# Minimum direct gap and formation energy for a set of crystals that contain iodine

We calculated the minimum direct gap and formation energy of 10 crystals that contain iodine with PBEsol, using VASP 6.6.1. The results are collected in the table. Mind that the mean atomic mass is not calculated here. It is fixed by the chemical formula.

| crystal | mean atomic mass (u) | minimum direct gap (eV) | formation energy (eV/atom) |
|---|---|---|---|
| CsAgPb2I6 (P4/mmm) | 142 | 0.8 | -0.61 |
| In2IBr (Amm2) | 109 | 0.9 | -0.65 |
| ScGeSe2I (I-4m2) | 80 | 0.9 | -0.79 |
| Li2HgI4 (P-42m) | 103 | 1.5 | -0.99 |
| Cs2GeSnI6 (P4/m) | 122 | 0.2 | -1.07 |
| RbK2BiI6 (Fm-3m) | 113 | 2.8 | -1.13 |
| MgScSe2I (I-4m2) | 71 | 1.8 | -1.23 |
| La3GeI5 (P-1) | 125 | 0.3 | -1.47 |
| Cs3NaIBrCl2 (P4/mmm) | 87 | 3.6 | -1.74 |
| BaScIO2 (Cmcm) | 68 | 2.9 | -2.82 |

No crystal in the table exceeds the minimum direct gap of Cs3NaIBrCl2, which is 3.6 eV, and none falls below that of Cs2GeSnI6, which is 0.2 eV. On the whole, a larger minimum direct gap goes together with a lower mean atomic mass in this table. The tendency does not hold for RbK2BiI6 and ScGeSe2I. With 2.8 eV against 0.9 eV, RbK2BiI6 has the larger minimum direct gap, but with 113 u against 80 u, its mean atomic mass is higher. The 3 crystals that contain germanium have a mean minimum direct gap of 0.5 eV. For the others, the mean is 2.0 eV.